## Results for crystals that contain germanium: density of states near the Fermi level and density

Listed below are 17 crystals that contain germanium together with their density of states near the Fermi level and density, as calculated with r2SCAN+rVV10 using the unnamed plane-wave code.

| crystal | DOS within 0.2 eV of the Fermi level (states/eV per atom) | density (g/cm³) |
|---|---|---|
| Pt4SiGe (P-6m2) | 0.40 | 16.1 |
| HfSiGe (F222) | 0.29 | 9.3 |
| NiPdGe2 (Pmc2_1) | 0.29 | 8.9 |
| Pd2SiGe (P2_1) | 0.26 | 8.5 |
| CoNiGe2 (Pmc2_1) | 0.29 | 8.4 |
| TiPdGe (P-62m) | 0.48 | 8.2 |
| NiPdSiGe (P2_1/m) | 0.33 | 7.9 |
| TiNiGe (P-62m) | 0.59 | 7.3 |
| ZrPdSi2Ge2 (C2) | 0.48 | 6.8 |
| SrNiGe3 (I4mm) | 0.32 | 6.4 |
| ZrCoSi2Ge2 (C2) | 0.59 | 6.4 |
| ZrNiSi2Ge2 (C2) | 0.47 | 6.2 |
| MnGeTe3 (R-3) | 0.37 | 6.0 |
| CuGeAsSe (R3m) | 0.13 | 5.6 |
| Ge3Sn (P-4m2) | 0.03 | 5.5 |
| GeSb2S4 (R-3m) | 0.36 | 4.7 |
| ZnSiGe2O5 (P3m1) | 0.12 | 4.6 |

Here the density of states near the Fermi level varies without clear regard to the density. The 3 crystals that contain zirconium have a mean density of states near the Fermi level of 0.51 states/eV per atom, while the others average 0.30 states/eV per atom.